Crystals that contain iodine and their band gaps

Table entries give the band gaps for 10 crystals that contain iodine. These values come from PBE0@PBE calculations carried out in GPAW. The geometries used here come from an earlier relaxation with PBE+D3(BJ). The mean atomic mass is determined by the formula and does not depend on the calculations.

```
crystal            band gap (eV)  mean atomic mass (u)
Sb2SeSI2 (Pmn2_1)            2.7                101.39
Sb4Se3SI4 (Pm)               2.6                105.30
SbTeI (P2_1/c)               1.9                125.42
Ag3AuI4 (P3m1)               2.6                128.52
Bi2I3Br3 (Cm)                3.6                129.80
BaI2 (P-62m)                 4.6                130.38
Ta3SeI7 (P6_3mc)             1.9                137.28
BiI3 (R-3)                   3.7                147.42
AuTeI (P2_1/c)               1.9                150.49
BiTeI (P2_1/c)               2.2                154.49
```

There is no discernible relation between the mean atomic mass and the band gap in these data. A mean band gap of 2.0 eV is found for the 3 crystals that contain tellurium. The rest of the table gives a mean of 3.1 eV.